Calculated values of maximum instantaneous d-shell moment, quasiparticle mass enhancement and Sommerfeld coefficient follow for 19 crystals of space group P4/mmm. Method: PBEsol+DMFT. Program: w2dynamics. The crystal structures were relaxed beforehand with PBEsol. The calculations assume a paramagnet at 600 K.

```
crystal   max. instantaneous moment of a d shell (μB)  mass enhancement  Sommerfeld coefficient γ (mJ/(K²·mol of atoms))
Mn6AlGa                                          2.45              3.41                                             18.1
Co2NiPt                                          1.75              2.88                                             25.1
MnAl2                                            2.18              2.52                                              6.3
MnCo                                             2.26              2.10                                              9.1
MnFeIr6                                          2.35              1.66                                              4.0
Sc2GaCo                                          1.49              1.58                                              2.7
Sc2AlCo                                          1.49              1.57                                              2.7
Sc2CoSn                                          1.47              1.49                                              3.2
NiPt2Sn                                          1.00              1.48                                              1.0
NiAu2Sn                                          0.96              1.40                                              1.8
NbV3                                             1.96              1.35                                              5.7
Sc2CoPb                                          1.44              1.33                                              2.3
Al5Co4Pt                                         1.32              1.33                                              0.9
FeSi2                                            1.57              1.32                                              0.8
Al2PtMo                                          1.79              1.31                                              2.0
V3W                                              1.92              1.28                                              4.2
MnSi2                                            1.80              1.24                                              1.7
PtRu                                             1.61              1.19                                              3.6
Al2PtRu                                          1.36              1.06                                              0.4
```

In most cases, a larger maximum instantaneous d-shell moment goes with a larger Sommerfeld coefficient. An exception: MnFeIr6 has a larger maximum instantaneous d-shell moment than Co2NiPt (2.35 μB, 1.75 μB), but a smaller Sommerfeld coefficient (4.0 mJ/(K²·mol of atoms), 25.1 mJ/(K²·mol of atoms)).

The same kind of exception occurs for MnSi2 and Sc2CoSn. MnSi2 has the larger maximum instantaneous d-shell moment, 1.80 μB compared with 1.47 μB. Its Sommerfeld coefficient, however, is smaller, 1.7 mJ/(K²·mol of atoms) compared with 3.2 mJ/(K²·mol of atoms). Co2NiPt has the largest Sommerfeld coefficient in the table, at 25.1 mJ/(K²·mol of atoms). Al2PtRu has the smallest, at 0.4 mJ/(K²·mol of atoms).